Films that contain sulfur: minimum direct gap and electron affinity

We report here the minimum direct gap and electron affinity of 16 films that contain sulfur, as calculated at the PBE level in VASP.

| crystal | crystal structure | film | minimum direct gap (eV) | electron affinity (eV) |
|---|---|---|---|---|
| PdSeS(100) | Pca2_1 | 8.8 Å | 0.78 | 4.57 |
| Zn2SeS(010) | Pmc2_1 | 6.8 Å | 1.84 | 3.83 |
| Zn2Cd2HgS5(11-20) | R3m | 8.1 Å | 1.52 | 4.43 |
| Zn3HgS4(010) | Cm | 3.9 Å | 2.49 | 3.69 |
| Pb3Se2S(11-20) | P-3m1 | 8.7 Å | 1.30 | 3.47 |
| Zn3CdSe2S2(11-20) | P3m1 | 10.0 Å | 1.71 | 4.03 |
| AlInS3(10-10) | R-3 | 7.3 Å | 1.49 | 4.90 |
| Ge4SnTe4S(11-20) | R3m | 6.3 Å | 0.75 | 4.25 |
| GaInS3(010) | Cm | 5.7 Å | 1.33 | 4.67 |
| Zn2Hg2SeS3(11-20) | P3m1 | 4.1 Å | 1.84 | 3.96 |
| NaLiAl2S4(11-20) | P3m1 | 9.6 Å | 2.31 | 3.48 |
| Cd2Hg2SeS3(11-20) | P3m1 | 6.4 Å | 1.58 | 4.32 |
| Hf5S2O8(001) | – | 13 Å, S at the surface | 2.69 | 4.16 |
| Sn2Pb3SeS4(11-20) | R3m | 8.5 Å | 1.18 | 3.34 |
| ScCuS2(11-20) | P3m1 | 7.5 Å | 1.45 | 3.62 |
| Mg4ZnS5(100) | C2/m | 10.6 Å | 1.23 | 3.68 |

The largest minimum direct gap in the table is that of Hf5S2O8(001) (2.69 eV), and the smallest is that of Ge4SnTe4S(11-20) (0.75 eV). The data show no consistent trend linking the minimum direct gap to the electron affinity. With electron affinities of 3.47 eV and 3.48 eV, Pb3Se2S(11-20) and NaLiAl2S4(11-20) are nearly matched, but the minimum direct gap of Pb3Se2S(11-20) is 1.30 eV and that of NaLiAl2S4(11-20) is 2.31 eV.